**The density of states near the Fermi level and Fermi velocity of crystals of space group P-3m1 that contain palladium**

Calculations with r2SCAN in the unnamed code gave the density of states near the Fermi level and Fermi velocity of 6 crystals of space group P-3m1 that contain palladium, which are collected in the table below. The crystal structures had been relaxed with PBE before these calculations were made. Unlike the other columns, the mean atomic mass was taken from the formula rather than calculated.

| crystal | DOS within 0.2 eV of the Fermi level (states/eV per atom) | mean Fermi velocity (×10⁵ m/s) | mean atomic mass (u) |
|---|---|---|---|
| Mn2Pd | 0.486 | 4.4 | 72.10 |
| Fe2Pd | 0.893 | 3.1 | 72.70 |
| Ni2Pd | 1.195 | 3.1 | 74.60 |
| Co2Pd | 0.814 | 3.8 | 74.76 |
| PdPtTe2 | 0.494 | 5.7 | 139.18 |
| PdPt2 | 1.771 | 3.5 | 165.53 |

The density of states near the Fermi level and the Fermi velocity generally moved in opposite directions: a higher density of states near the Fermi level mostly went with a lower Fermi velocity. Compared with Fe2Pd, PdPt2 had a higher density of states near the Fermi level, 1.771 states/eV per atom against 0.893 states/eV per atom, and yet a higher Fermi velocity, 3.5 ×10⁵ m/s against 3.1 ×10⁵ m/s, contrary to the tendency.